**Minimum direct gap, density and lattice parameter a of crystals of the CsCl type**

Using GPAW with PBEsol, the minimum direct gap, density and lattice parameter a were calculated for 10 crystals of the CsCl type, and the results are collected in the table below.

<table>
<tr><th>crystal</th><th>minimum direct gap (eV)</th><th>density (g/cm³)</th><th>a (Å)</th></tr>
<tr><td>CsF</td><td>6.03</td><td>5.44</td><td>3.592</td></tr>
<tr><td>KCl</td><td>5.22</td><td>2.39</td><td>3.730</td></tr>
<tr><td>CsCl</td><td>5.21</td><td>4.17</td><td>4.064</td></tr>
<tr><td>RbCl</td><td>5.06</td><td>3.44</td><td>3.879</td></tr>
<tr><td>CsBr</td><td>4.44</td><td>4.61</td><td>4.247</td></tr>
<tr><td>CsI</td><td>3.92</td><td>4.70</td><td>4.512</td></tr>
<tr><td>RbI</td><td>3.69</td><td>4.28</td><td>4.352</td></tr>
<tr><td>TlCl</td><td>1.72</td><td>7.50</td><td>3.758</td></tr>
<tr><td>TlI</td><td>1.71</td><td>7.80</td><td>4.131</td></tr>
<tr><td>TlF</td><td>1.49</td><td>10.14</td><td>3.319</td></tr>
</table>

Crystals with a higher density mostly have a smaller minimum direct gap, although this is a tendency and not a strict rule. An exception is CsF: its density is higher than that of RbCl (5.44 g/cm³ against 3.44 g/cm³), yet its minimum direct gap is larger (6.03 eV against 5.06 eV). The 3 crystals that contain thallium have a mean minimum direct gap of 1.64 eV, while the others have a mean minimum direct gap of 4.80 eV. The largest minimum direct gap is found for CsF and the smallest for TlF, with values of 6.03 eV and 1.49 eV.